The table lists the lattice parameter c and volume per atom of 12 crystals with the wurtzite structure, as calculated at the SevenNet-l3i5 level with SevenNet 0.13.0. The mean atomic mass was determined from the formula of each crystal, not from the calculations.

```
crystal  c (Å)  mean atomic mass (u)  volume per atom (Å³)
BeO       4.40                 12.51                   7.0
MgO       5.10                 20.15                  12.2
BP        5.31                 20.89                  11.8
BeS       5.70                 20.54                  14.6
SnC       5.85                 65.36                  16.2
GaP       6.39                 50.35                  20.9
AlAs      6.62                 50.95                  23.5
GaAs      6.66                 72.32                  23.8
ZnSe      6.67                 72.18                  23.7
AlSb      7.23                 74.37                  30.3
HgTe      7.73                164.09                  37.0
TaAs      8.52                127.94                  20.7
```

A larger lattice parameter c is, in most cases, accompanied by a higher mean atomic mass. BeS goes against this: its lattice parameter c is larger than that of BP (5.70 Å against 5.31 Å), yet its mean atomic mass is lower (20.54 u against 20.89 u).